## Calculated maximum gap near the Fermi level and substitution energy, point defects in crystals that contain magnesium

Runs in VASP with PBEsol gave the maximum gap near the Fermi level and substitution energy of the 16 point defects in crystals that contain magnesium listed in the table.

```
crystal	crystal structure	defect	max. gap near the Fermi level (eV)	substitution energy (eV)
MgCoGeO4	Imma	Al-doped, cell of 28 atoms	0.564	-3.09
MgCuO2	P2_1/m	Ga-doped, cell of 32 atoms	0.747	-2.79
MgGa2GeN4	I-4	Sc-doped, cell of 40 atoms	2.027	-1.69
Mg2ZnO3	P-3m1	Al-doped, cell of 24 atoms	2.958	-0.93
Mg2C3	Pnnm	Y-doped, cell of 40 atoms	1.331	-0.20
LiMgP	half-Heusler	As-doped, cell of 48 atoms	1.352	0.11
MgZn3O4	Cm	Mn-doped, −2.4% biaxial strain in the (11-20) plane, cell of 32 atoms	0.341	0.55
Mg2Cd3Te5	R3m	Al-doped, cell of 30 atoms	0.941	1.00
Mg2ZnCd2S5	Imm2	Te-doped, cell of 30 atoms	1.746	1.16
MgZnTe2	P3m1	N-doped, cell of 36 atoms	1.388	1.32
Mg4ZnO5	R-3m	F-doped, cell of 40 atoms	2.741	1.38
MgZnS2	P-4m2	Br-doped, +1.5% biaxial strain in the (001) plane, cell of 32 atoms	2.384	1.66
Mg2SiGeN4	P2_1	B-doped, cell of 32 atoms	3.095	3.66
MgZn6CdO8	Cm	N-doped, cell of 32 atoms	0.550	4.68
Mg3ZnO4	R-3m	N-doped, cell of 32 atoms	2.547	5.03
Mg5ZnO6	Cmmm	Au-doped, cell of 48 atoms	1.144	7.83
```

In this table, knowing the maximum gap near the Fermi level of a crystal said little about its substitution energy. For the 9 crystals that contain zinc, the mean substitution energy came to 2.52 eV. For the remaining crystals it came to −0.43 eV. The substitution energy ranged from −3.09 eV for Al-doped MgCoGeO4 up to 7.83 eV for Au-doped Mg5ZnO6. Neutral defects only. Energies are for atoms exchanged with the pure elements.